We calculated the bulk modulus and volume per atom of 8 crystals that contain silicon with r2SCAN, using the unnamed plane-wave code. The values are collected below.

```
crystal    structure  bulk modulus (GPa)  volume per atom (Å³)
SiGe            C2/m               84.47                  21.3
V2SiC         P4/mmm              197.80                  11.6
ZrTa2SiC4       P3m1              186.92                  13.6
SiGeSn2O8       Cmm2              234.90                  10.2
ZrSiC2        P6_3mc              165.24                  13.4
VMoSi4          Cmme              202.38                  13.0
Mg4HfSiO8      F-43m              163.05                  10.5
LiAlSi        P4/nmm               48.47                  17.8
```

- At the two ends of the volume per atom range are SiGe, with 21.3 Å³, and SiGeSn2O8, with 10.2 Å³.
- Sorting by volume per atom roughly reverses the order by bulk modulus: a larger volume per atom mostly goes with a lower bulk modulus.
- An exception appears with ZrTa2SiC4, whose volume per atom of 13.6 Å³ exceeds that of Mg4HfSiO8 (10.5 Å³). Its bulk modulus, 186.92 GPa, is nevertheless higher than that of Mg4HfSiO8, 163.05 GPa.